The volume per atom and density of 17 crystals that contain lead were calculated with PBE+D3(BJ) in the unnamed plane-wave code, and the results are collected in the following table. The mean atomic mass is fixed by the formula, so it is not among the calculated results.

```
crystal	structure	mean atomic mass (u)	volume per atom (Å³)	density (g/cm³)
PbTe	rock salt	167	33.9	8.2
PbTe	CsCl type	167	30.4	9.1
PbI2	CdI2 type	154	41.8	6.1
PbI2	2H-MoS2 type	154	41.4	6.2
PbSe	Cmcm	143	28.1	8.5
PbSe	I4/mmm	143	28.9	8.2
PbSe	rock salt	143	28.9	8.2
PbS	R3m	120	26.1	7.6
PbS	Cmcm	120	25.5	7.8
PbO	P4/nmm	112	20.3	9.1
Pd3PbC	Pm-3m	108	15.2	11.8
PbAs8	P-3m1	90	26.1	5.7
PbO2	CdI2 type	80	15.0	8.8
LiPb4O8	P-4	74	14.2	8.6
Cs2Mo2PbO8	R-3m	61	19.4	5.2
PbTiO3	cubic perovskite	61	12.2	8.2
PbHNO4	P1	41	14.1	4.8
```

The density ranges from 4.8 g/cm³ for PbHNO4 up to 11.8 g/cm³ for Pd3PbC. No clear connection between the mean atomic mass and the density can be read from these values.